Comparing energy above the bulk, layer spacing and mean nearest-neighbour distance among sheets that contain tin

For 12 sheets that contain tin, we collect here the energy above the bulk, layer spacing and mean nearest-neighbour distance as calculated with PET-OMat-S+D3(BJ) using UPET.

| crystal | form | energy above the bulk (J/m²) | layer spacing (Å) | mean nearest-neighbour distance (Å) |
|---|---|---|---|---|
| SnO | 4 layers | 0.430 | 5.6665 | 2.1467 |
| BaSnF4 | 2 layers | 0.294 | 10.7866 | 2.3504 |
| Sn2AsPCl2 | 2 layers | 0.309 | 6.4563 | 2.4260 |
| SiSnSe2S2 | 2 layers | 0.329 | 6.0325 | 2.4382 |
| PtSnSe2S2 | 3 layers | 0.508 | 5.3275 | 2.4779 |
| PtSn2Se4S2 | 2 layers | 0.438 | 5.6826 | 2.5490 |
| TiPtSnSe6 | 3 layers | 0.505 | 5.7521 | 2.5545 |
| SnS2 | 5 layers | 0.326 | 5.8168 | 2.5819 |
| Sn2SeS3 | 3 layers | 0.341 | 5.9419 | 2.6084 |
| Sn3Se2S4 | 2 layers | 0.348 | 5.9613 | 2.6127 |
| Sn2Se3S | 3 layers | 0.371 | 6.0103 | 2.6656 |
| Sn2TeSe2S | 2 layers | 0.383 | 6.3923 | 2.7153 |

Broadly, crystals with a higher energy above the bulk tend to have a smaller layer spacing. Still, there are departures from the trend, such as Sn2TeSe2S and SnS2. Here Sn2TeSe2S has the higher energy above the bulk, at 0.383 J/m² against 0.326 J/m², while its layer spacing is larger, at 6.3923 Å against 5.8168 Å.

Of all entries, BaSnF4 shows the largest layer spacing, 10.7866 Å, and PtSnSe2S2 the smallest, 5.3275 Å. The mean layer spacing is 5.8876 Å among the 8 crystals that contain selenium and 7.1815 Å among the rest.